## Computed volume per atom and density for crystals that contain niobium

We calculated the volume per atom and density of 10 crystals that contain niobium. The calculations used r2SCAN and were run in VASP 6.6.1.

```
crystal     structure  volume per atom (Å³)  density (g/cm³)
TaNbS8           P422                 18.85             4.67
KLaNb2O6       P4/mmm                 13.11             5.82
LiNbO3           R-3c                 10.61             4.63
Nb2CN           P-6m2                 11.17             7.87
TaNb5Bi6           Cm                 22.99            11.43
ZrNb3C2N2        P3m1                 11.28             7.77
ZrTaNb2Si8       C222                 15.02             6.29
Nb8Ni2SiSb       P422                 16.79             8.33
TaNb2C3        I4/mmm                 11.22             9.94
Sc2TiNbAg4       Pmm2                 18.52             7.42
```

Across these crystals, the volume per atom says little about the density. The mean atomic mass in u, divided by the volume per atom in Å³, gives the density after multiplication by 1.6605. The unit is then g/cm³. The 3 crystals that contain carbon have a mean volume per atom of 11.22 Å³. The others have a mean of 16.56 Å³.